Maximum zone-centre phonon frequency without LO shift and Young's modulus across crystals of three elements

For 11 crystals of three elements, maximum zone-centre phonon frequency without LO shift and Young's modulus were calculated with MACE-MPA-0+D3(BJ) using MACE 0.3.16. The results are tabulated below.

| crystal | max. phonon at Γ, no LO shift (cm⁻¹) | Young's modulus (GPa) |
|---|---|---|
| SiGe5N8 (I-4) | 855.0 | 248 |
| ScTaO4 (I-4m2) | 651.2 | 151 |
| MgTiO3 (cubic perovskite) | 642.9 | 193 |
| ScInO3 (R-3c) | 627.8 | 129 |
| B6As5N (P31m) | 619.0 | 212 |
| YSc2N3 (Immm) | 557.0 | 350 |
| ScBi3O6 (R3) | 552.3 | 69 |
| Yb2SO (P4/mmm) | 321.1 | 123 |
| In2SeS (P6_3mc) | 276.3 | 50 |
| In5Sb2As3 (R3m) | 213.1 | 46 |
| Na4BrCl3 (I4/mmm) | 196.6 | 38 |

Crystals with a higher maximum zone-centre phonon frequency without LO shift mostly have a higher Young's modulus. Against this tendency, ScTaO4 has a higher maximum zone-centre phonon frequency without LO shift than YSc2N3 (651.2 cm⁻¹ against 557.0 cm⁻¹) and still a lower Young's modulus (151 GPa against 350 GPa). Of the crystals listed, 3 contain nitrogen. Their mean maximum zone-centre phonon frequency without LO shift is 677.0 cm⁻¹, compared with 435.2 cm⁻¹ for the others.